Below you will find 19 crystals that contain lanthanum. Their formation energy, density and mean nearest-neighbour distance were calculated with PET-OMat-S, and UPET 0.3.1 was the program used.

```
crystal        structure  formation energy (eV/atom)  density (g/cm³)  mean nearest-neighbour distance (Å)
RbKLa2S4            C2/m                       -1.91             3.63                               3.0165
LaMgGe            I4_1md                       -0.55             5.01                               2.8655
LaIr3               R-3m                       -0.54            15.80                               2.7648
CaLaAl8             Cmmm                       -0.28             3.08                               2.7581
La3InC             Pm-3m                       -0.36             6.27                               2.8378
La2Mg3Cd5           Amm2                       -0.19             5.73                               2.9390
LaMn2Ir2As12        C2/m                       -0.45             8.22                               2.4351
LaGa5Fe           P4/mmm                       -0.37             6.75                               2.6868
LaFe3Si2          P6/mmm                       -0.43             6.78                               2.4899
La7Rh3            P6_3mc                       -0.53             7.17                               2.9334
LaGa3         Cu3Au type                       -0.48             6.44                               3.1666
LaAlGe             P-6m2                       -0.71             5.58                               2.7765
La2ZnPd           P4/mmm                       -0.53             7.21                               3.2131
LaY                 R-3m                        0.01             5.49                               3.6238
LaSn3         Cu3Au type                       -0.58             7.35                               3.4063
LiLaCdAs2           Pmmm                       -0.75             6.10                               2.8218
KLaTeS               R3m                       -1.69             4.10                               3.1239
LaTiPb4           P6/mmm                        0.01             9.70                               3.2172
La2Al3Fe            R-3m                       -0.31             5.41                               2.9609
```

Comparing density and formation energy in this table, no clear relation between the two appears.